Calculated density, lattice parameter a and minimum direct gap of crystals with the fluorite structure

We calculated the density, lattice parameter a and minimum direct gap of 7 crystals with the fluorite structure with PBE, using Quantum ESPRESSO, and the results are collected in the following table. The values of the mean atomic mass derive from the formula of each crystal, not from the calculations.

| crystal | density (g/cm³) | a (Å) | minimum direct gap (eV) | mean atomic mass (u) |
|---|---|---|---|---|
| PbBr2 | 5.96 | 7.422 | 2.8 | 122 |
| SrI2 | 4.33 | 8.063 | 3.2 | 114 |
| BaBr2 | 4.20 | 7.775 | 4.8 | 99 |
| SrBr2 | 3.98 | 7.448 | 4.5 | 82 |
| SrCl2 | 3.02 | 7.039 | 5.5 | 53 |
| BaH2 | 3.63 | 6.341 | 2.1 | 46 |
| SrF2 | 4.17 | 5.848 | 6.9 | 42 |

Crystals with a higher density tend to have a higher mean atomic mass as well. One departure from the trend involves SrF2 and SrCl2: SrF2 has the higher density of the two (4.17 g/cm³ versus 3.02 g/cm³) but the lower mean atomic mass (42 u versus 53 u).

That SrCl2 is less dense than SrF2 while having heavier atoms is explained by the volume per atom, which is 29.070 Å³ for SrCl2 against 16.665 Å³ for SrF2. Because density is the mean atomic mass over the volume per atom, the larger volume fully accounts for the result. Although BaBr2 and SrF2 have nearly the same density (4.20 g/cm³ and 4.17 g/cm³), their mean atomic mass differs markedly (99 u and 42 u). For the 3 crystals that contain bromine, the mean density amounts to 4.71 g/cm³. The remaining crystals average 3.79 g/cm³.